Crystals that contain selenium: minimum optical phonon frequency, density and maximum zone-centre phonon frequency without LO shift

Below are the minimum optical phonon frequency, density and maximum zone-centre phonon frequency without LO shift of 7 crystals that contain selenium. None of these numbers are measured. They come from PBE+D3(BJ) calculations done in GPAW.

| crystal | min. optical phonon at Γ (cm⁻¹) | density (g/cm³) | max. phonon at Γ, no LO shift (cm⁻¹) |
|---|---|---|---|
| SnSeS (C2/m) | 61.5 | 5.3 | 302.2 |
| ZrHf2Se6 (P-31m) | 57.6 | 7.0 | 231.5 |
| Sb2Se3 (R-3m) | 54.6 | 6.1 | 206.4 |
| GaInSe2 (R3m) | 46.3 | 5.3 | 268.1 |
| Zr2Se3S (P3m1) | 30.1 | 5.3 | 311.2 |
| TaSnSe4 (P-6m2) | 24.3 | 7.5 | 234.4 |
| LiGaSe2 (P-6m2) | −27.9 | 4.0 | 359.9 |

Crystals with a higher density tend to have a lower maximum zone-centre phonon frequency without LO shift, though this is a tendency rather than a strict rule. The trend does not hold everywhere. TaSnSe4 has a higher density than Sb2Se3 (7.5 g/cm³ vs. 6.1 g/cm³), and still its maximum zone-centre phonon frequency without LO shift (234.4 cm⁻¹) is higher than that of Sb2Se3 (206.4 cm⁻¹). A quick note on reading the phonon table: imaginary frequencies are listed as negative numbers, and any one of them means the structure isn't stable in this form.